### Crystals that contain tellurium: Debye temperature and elastic constant C11

Here 10 crystals that contain tellurium are set side by side by their Debye temperature and elastic constant C11. Every value was computed with SevenNet-0 using SevenNet 0.13.0.

| crystal | structure | elastic Debye temperature (K) | C11 (GPa) |
|---|---|---|---|
| Hf2TeN2 | P-3m1 | 290.07 | 215.03 |
| Zn7HgTe2S6 | P3m1 | 232.30 | 84.70 |
| Zn4TeSe2S | P3m1 | 228.55 | 81.72 |
| YScTe2 | R-3m | 208.02 | 92.42 |
| DyScTe2 | R-3m | 192.89 | 94.39 |
| Eu2TeSe | R-3m | 183.59 | 58.50 |
| MnSn3Te4 | Pm-3m | 163.51 | 85.69 |
| MgZnCd3Te5 | R3m | 151.59 | 52.82 |
| Mn2HgTe2Se | P3m1 | 141.33 | 59.03 |
| Li2HgSiTe4 | I-42m | 140.60 | 36.55 |

Broadly speaking, a higher Debye temperature goes hand in hand with a higher elastic constant C11 in this table. Not every crystal follows suit. Although Zn7HgTe2S6 exceeds DyScTe2 in Debye temperature, with 232.30 K against 192.89 K, its elastic constant C11 of 84.70 GPa is lower than that of DyScTe2, which is 94.39 GPa. Of all the crystals listed, Hf2TeN2 has the highest elastic constant C11, namely 215.03 GPa, and Li2HgSiTe4 the lowest, namely 36.55 GPa. Calculations of this kind cannot tell whether all of these crystals can actually be made, and some of them exist only on paper.